For 11 films that contain platinum, the table gives surface energy and mean nearest-neighbour distance as calculated with MACE-MPA-0 in MACE 0.3.16.

```
crystal	crystal structure	film	surface energy (J/m²)	mean nearest-neighbour distance (Å)
Cs2PtC2(11-20)	P-3m1	11.5 Å	0.269	2.17
Ni2Pd3PtSi3(010)	Amm2	5.3 Å	1.705	2.34
FeNi2Pt(110)	Imma	6.3 Å	1.789	2.53
CoNiPt(11-20)	P3m1	3.9 Å	2.085	2.42
YGa3Pt(100)	I-4m2	8.1 Å	1.054	2.66
Pt2Ge(10-10)	P-62m	5.9 Å	1.279	2.52
Au8Pt(001)	I4/mmm	8.1 Å	0.976	2.86
AuPt(11-20)	WC type	5.6 Å	1.341	2.67
Ga3Pt2(0001)	P-3m1	20.9 Å	0.929	2.57
Pt4B(0001)	R-3m	10.5 Å	1.229	2.27
NiPtTe2(10-10)	P-3m1	10.8 Å	0.294	2.66
```

Here, knowing the surface energy of a crystal says little about its mean nearest-neighbour distance. With 2.085 J/m², CoNiPt(11-20) has the highest surface energy in the table, while Cs2PtC2(11-20) has the lowest, 0.269 J/m².